Calculated elastic constant C12, mean nearest-neighbour distance, elastic constant C13 and band gap of crystals that contain strontium

The table lists the elastic constant C12, mean nearest-neighbour distance, elastic constant C13 and band gap of 18 crystals that contain strontium. All values were calculated with PBEsol in the unnamed code.

```
crystal     structure  C12 (GPa)  mean nearest-neighbour distance (Å)  C13 (GPa)  band gap (eV)
SrCaF4         P4/mmm      61.22                               2.3966      47.26            6.9
SrPb2F6         P-3m1      56.34                               2.5164      58.61            4.6
Sr3MgO4        P4/mmm      61.96                               2.3019      50.33            2.9
BaSrHfSnO6     P4/nmm     113.09                               2.2176      83.77            2.6
SrCaS2         P4/mmm      46.16                               2.9071      20.38            2.2
BaSrHfPbO6   P4_2/mmc     112.69                               2.2439      74.66            1.8
SrNiF6           R-3m      45.15                               1.8863      39.88            1.3
SrNiO3         P6_3mc      51.87                               2.0076      25.55            1.1
Sr2AgSbO6        I4/m     111.94                               2.1135      79.21            0.8
Sr2NbAlO6      P4/mmm      96.34                               2.0765      99.27            0.5
K5Sr2Sb3       I4/mmm      11.55                               3.5082      10.50            0.5
SrCdSn2P4         I-4      48.30                               2.5689      47.37            0.3
SrZrO2            R3m      94.43                               2.1302      24.31            0.3
SrHfTi2O6      P4/mmm     115.66                               2.0532     113.26            0.0
SrPt2Si        P6_222      97.49                               2.5473     109.23            0.0
SrCd2Ag        P4/mmm      40.25                               3.0419      40.93            0.0
SrZn2Ag        P4/mmm      45.28                               2.8271      42.06            0.0
SrAl2Ag        P4/mmm      41.94                               2.9120      48.13            0.0
```

The range of elastic constant C13 runs from 10.50 GPa for K5Sr2Sb3 up to 113.26 GPa for SrHfTi2O6. The elastic constant C13 mostly goes up with the elastic constant C12. SrZrO2 and SrAl2Ag go against this. SrZrO2 has the higher elastic constant C12 (94.43 GPa against 41.94 GPa), yet its elastic constant C13 is lower (24.31 GPa against 48.13 GPa). The 3 crystals that contain hafnium have a mean elastic constant C13 of 90.56 GPa, the rest one of 49.53 GPa.